Here we give the minimum direct gap and elastic constant C13 for 9 crystals of space group P6_3/mmc. These are calculated values, obtained with rev-vdW-DF2 in VASP.

| crystal | minimum direct gap (eV) | C13 (GPa) |
|---|---|---|
| MoTe2 | 1.0 | 12.2 |
| MoSe2 | 1.4 | 12.0 |
| WSe2 | 1.5 | 11.5 |
| WS2 | 1.8 | 10.8 |
| GaS | 1.5 | 10.0 |
| GaSe | 0.7 | 9.2 |
| GaP | 0.8 | 2.0 |
| BP | 0.8 | −0.7 |
| C | 5.0 | −4.1 |

Knowing the minimum direct gap of a crystal in this set tells us little about its elastic constant C13. Mean elastic constant C13: 10.9 GPa for the 3 crystals that contain selenium, 5.0 GPa for all others. The highest elastic constant C13 in the table, 12.2 GPa, is found for MoTe2. At the other end, C has the lowest elastic constant C13, −4.1 GPa.